Calculated density, formation energy and volume per atom for crystals of space group Pmm2

This table covers 15 crystals of space group Pmm2. Its columns hold the density, formation energy and volume per atom, which we obtain from SevenNet-l3i5 calculations in SevenNet. The formula gives the mean atomic mass directly, independent of the calculations.

```
crystal     density (g/cm³)  mean atomic mass (u)  formation energy (eV/atom)  volume per atom (Å³)
Mg3ZnO4               3.651                 25.29                     −2.3386                11.502
SiGe3O8               5.587                 31.16                     −1.8372                 9.262
Ca2ZrSnO6             4.488                 38.61                     −2.6138                14.284
Sr2ZrTiO6             5.018                 41.03                     −3.1520                13.579
Na2TaNbO6             5.369                 41.58                     −2.5180                12.862
BaCaZr2O6             5.009                 45.59                     −3.1776                15.113
ScInN2                6.314                 46.95                     −0.8081                12.347
Al3InAs2P2            3.601                 50.94                     −0.4767                23.494
SrHfTiPbO6            7.516                 61.72                     −2.8426                13.636
GaCu6Ge               8.584                 65.45                     −0.0583                12.662
Ga4SbAsP2             4.749                 67.19                     −0.3035                23.496
ZrCo6Mo               8.965                 67.60                     −0.1215                12.520
HfNb3Se5O3            6.099                 75.01                     −1.3857                20.422
GaInSbP               5.003                 84.32                     −0.1957                27.984
Cd4Te3S               5.345                108.06                     −0.4965                33.576
```

Of all entries, Cd4Te3S shows the largest volume per atom (33.576 Å³), while SiGe3O8 shows the smallest volume per atom (9.262 Å³). Crystals with a higher mean atomic mass mostly have a larger volume per atom as well. Compare ZrCo6Mo and BaCaZr2O6. The mean atomic mass of ZrCo6Mo is higher, 67.60 u against 45.59 u, but its volume per atom is smaller: 12.520 Å³ against 15.113 Å³. The trend fails for ScInN2 and Ca2ZrSnO6 too. Here ScInN2 carries the higher mean atomic mass (46.95 u against 38.61 u), while the volume per atom of ScInN2, 12.347 Å³, is smaller than the 14.284 Å³ of Ca2ZrSnO6. If we take the 3 crystals that contain phosphorus, their volume per atom averages 24.991 Å³. The rest average 15.147 Å³.

Such calculations say nothing about whether each crystal can be made. Some of the crystals listed exist only on paper.